A table of crystals that contain manganese with their mean nearest-neighbour distance, maximum atomic spin moment and formation energy

The following table gives the calculated mean nearest-neighbour distance, maximum atomic spin moment and formation energy for each of 9 crystals that contain manganese. All values were obtained with PBEsol in Quantum ESPRESSO 7.5.

| crystal | structure | mean nearest-neighbour distance (Å) | max. spin moment of an atom (μB) | formation energy (eV/atom) |
|---|---|---|---|---|
| VMnP2 | P-3m1 | 2.31 | 1.4 | -0.7532 |
| MnB | Pnma | 1.97 | 1.7 | -0.5559 |
| CaMn4O8 | R-3m | 1.94 | 2.1 | -1.9982 |
| SrCaZrMnO6 | Pmmm | 2.08 | 2.4 | -2.8094 |
| Rb2MnHgF6 | Fm-3m | 2.21 | 2.5 | -2.3420 |
| MnZn4 | Im-3m | 2.44 | 2.7 | 0.3940 |
| Mn2ZnNi | P4/mmm | 2.50 | 3.1 | 0.0743 |
| MnZnTe2 | Cm | 2.63 | 4.0 | -0.1640 |
| MgMn3Te4 | P-4m2 | 2.69 | 4.1 | -0.1763 |

The largest mean nearest-neighbour distance in the table belongs to MgMn3Te4 (2.69 Å), the smallest to CaMn4O8 (1.94 Å). A larger maximum atomic spin moment is generally accompanied by a larger mean nearest-neighbour distance in this table. Consider, as a counterexample, CaMn4O8 and VMnP2. The maximum atomic spin moment is 2.1 μB for CaMn4O8 and 1.4 μB for VMnP2, whereas the mean nearest-neighbour distance is 1.94 Å and 2.31 Å, so the mean nearest-neighbour distance of CaMn4O8 is smaller despite its larger maximum atomic spin moment.